For 13 crystals of space group I4_1/a, the lattice parameter a and density were calculated with PBEsol using VASP, and the results are collected in the table below.

<table>
<tr><th>crystal</th><th>a (Å)</th><th>density (g/cm³)</th></tr>
<tr><td>TiNbO4</td><td>4.909</td><td>5.612</td></tr>
<tr><td>AgS4I</td><td>6.039</td><td>3.809</td></tr>
<tr><td>WAsSe4</td><td>6.491</td><td>7.414</td></tr>
<tr><td>TaAlO4</td><td>4.773</td><td>7.869</td></tr>
<tr><td>WBiO4</td><td>5.331</td><td>9.337</td></tr>
<tr><td>ScAsO4</td><td>4.813</td><td>4.942</td></tr>
<tr><td>YTaO4</td><td>5.175</td><td>7.631</td></tr>
<tr><td>ScNbO4</td><td>4.980</td><td>5.195</td></tr>
<tr><td>VInO4</td><td>4.905</td><td>5.822</td></tr>
<tr><td>YVO4</td><td>5.009</td><td>4.850</td></tr>
<tr><td>WSbO4</td><td>5.234</td><td>8.067</td></tr>
<tr><td>YNbO4</td><td>5.170</td><td>5.616</td></tr>
<tr><td>CeGeO4</td><td>5.068</td><td>6.423</td></tr>
</table>

For the crystals considered here, the lattice parameter a and the density vary largely independently of each other. Although the lattice parameter a of TaAlO4 (4.773 Å) is close to that of ScAsO4 (4.813 Å), the two differ markedly in density, with 7.869 g/cm³ and 4.942 g/cm³. The lattice parameter a increases monotonically along YVO4 5.009 Å, YNbO4 5.170 Å, YTaO4 5.175 Å, a series in which one element descends a group of the periodic table. Separating the 3 crystals that contain tungsten from the remainder gives mean values of the lattice parameter a of 5.685 Å and 5.084 Å, respectively.